### Debye temperature, bulk modulus and Young's modulus of crystals of four elements

This table lists the Debye temperature, bulk modulus and Young's modulus of 13 crystals of four elements. We calculate all values with SevenNet-l3i5+D3(BJ) in SevenNet.

```
crystal              elastic Debye temperature (K)  bulk modulus (GPa)  Young's modulus (GPa)
Ca2TaAlO6 (P4/mmm)                             630              181.47                 257.57
AlGaIn2O6 (P-6m2)                              525              177.50                 202.76
KZr2AlO6 (Pmmm)                                420              149.52                 101.06
Cs2SnI4Br2 (I4/mmm)                             96               12.32                  12.47
RbNaTa2O6 (P4/mmm)                             535              192.00                 265.44
Ba2ZrPbO6 (P4/mmm)                             433              131.79                 191.83
In2SiGeO7 (Cm)                                 443              129.30                 133.93
AlGaIn2O6 (P-3m1)                              525              178.47                 202.72
GeSn3Bi4O14 (R-3m)                             399              174.23                 179.90
GaInCu2O4 (P-3m1)                              384              148.17                 120.64
GaIn5Sb3As3 (Cm)                               182               47.55                  43.67
Li2YBiS4 (C2/m)                                297               51.19                  68.85
Ca8Bi3AsO2 (Amm2)                              205               48.08                  43.23
```

The Young's modulus ranges from 12.47 GPa for Cs2SnI4Br2 to 265.44 GPa for RbNaTa2O6. Crystals with a higher Young's modulus mostly have a higher Debye temperature as well. RbNaTa2O6 breaks the pattern relative to Ca2TaAlO6. Its Young's modulus is higher (265.44 GPa against 257.57 GPa), while its Debye temperature is lower (535 K against 630 K).